The table lists the mean nearest-neighbour distance and surface energy of 8 films that contain tin. All values were calculated with PET-OMAD-S in UPET 0.3.1.

| crystal | crystal structure | film | mean nearest-neighbour distance (Å) | surface energy (J/m²) |
|---|---|---|---|---|
| CuSnP2(110) | I-42d | 3.9 Å | 2.28 | 0.8 |
| AuPdSn8(010) | C222 | 5.8 Å | 2.76 | 0.4 |
| SiSnC2(11-20) | P3m1 | 6.7 Å | 1.92 | 1.7 |
| Ti2ZnSn(110) | Pmmm | 4.7 Å | 2.72 | 1.3 |
| ZnSnO3(0001) | R-3 | 14.0 Å | 1.99 | 0.5 |
| Sn2Pb3Te4Se(100) | I4mm | 8.9 Å | 2.97 | 0.3 |
| ZnSnN2(11-20) | P-6m2 | 5.5 Å | 2.05 | 1.1 |
| Mg2SiSnN4(100) | I-4 | 4.7 Å | 1.90 | 1.6 |

By surface energy, SiSnC2(11-20) comes out on top with 1.7 J/m² and Sn2Pb3Te4Se(100) at the bottom with 0.3 J/m². Ordering the crystals by rising mean nearest-neighbour distance puts them roughly in order of falling surface energy.

Compare Ti2ZnSn(110) and ZnSnO3(0001). The mean nearest-neighbour distance is 2.72 Å for Ti2ZnSn(110) and 1.99 Å for ZnSnO3(0001), so Ti2ZnSn(110) has the larger mean nearest-neighbour distance. Still, its surface energy of 1.3 J/m² is higher than the 0.5 J/m² of ZnSnO3(0001). AuPdSn8(010) and Ti2ZnSn(110) are almost level in mean nearest-neighbour distance, at 2.76 Å and 2.72 Å. In surface energy they are well apart, at 0.4 J/m² and 1.3 J/m².